Calculated values of surface energy, ionisation energy and band gap are given for 14 films with (010) faces that contain sulfur. The calculations used PBE in Quantum ESPRESSO 7.5.

| crystal | crystal structure | film | surface energy (J/m²) | ionisation energy (eV) | band gap (eV) |
|---|---|---|---|---|---|
| TaTlS3(010) | Pnma | 7.1 Å | 0.10 | 6.0 | 2.1 |
| K2TaAgS4(010) | Fddd | 6.8 Å | 0.15 | 5.0 | 2.4 |
| Ag2GeS3(010) | Cmc2_1 | 3.5 Å | 0.17 | 5.4 | 1.5 |
| SnPb2S3(010) | P2_1/m | 8.4 Å | 0.19 | 4.6 | 1.4 |
| Cd3HgSe2S2(010) | Cm | 4.3 Å | 0.19 | 5.9 | 2.0 |
| ZnCd2Te2S(010) | Cm | 8.8 Å | 0.22 | 5.5 | 1.6 |
| Ge2TeS(010) | Cm | 12.1 Å | 0.22 | 5.0 | 0.9 |
| Pb5TeS4(010) | C2/m | 8.6 Å | 0.23 | 4.7 | 1.3 |
| PbSO3(010) | P2_1/m | 10.8 Å | 0.26 | 6.2 | 3.1 |
| HfPbS3(010) | Pnma | 3.8 Å | 0.27 | 6.4 | 2.3 |
| Zn2CdSe2S(010) | Cm | 8.1 Å | 0.29 | 5.8 | 1.7 |
| ZnCd2Se2S(010) | Cm | 8.4 Å | 0.29 | 5.8 | 1.6 |
| ZnCdHgS3(010) | Cm | 6.1 Å | 0.31 | 5.8 | 1.5 |
| SnS(010) | Pnma | 8.1 Å | 0.33 | 5.1 | 1.1 |

Of all the entries, SnS(010) has the highest surface energy, at 0.33 J/m². The lowest surface energy, 0.10 J/m², is found for TaTlS3(010). The surface energy does not follow the band gap in any clear way here. Of the entries, 4 contain zinc. Their mean surface energy is 0.28 J/m², compared with 0.21 J/m² for the others.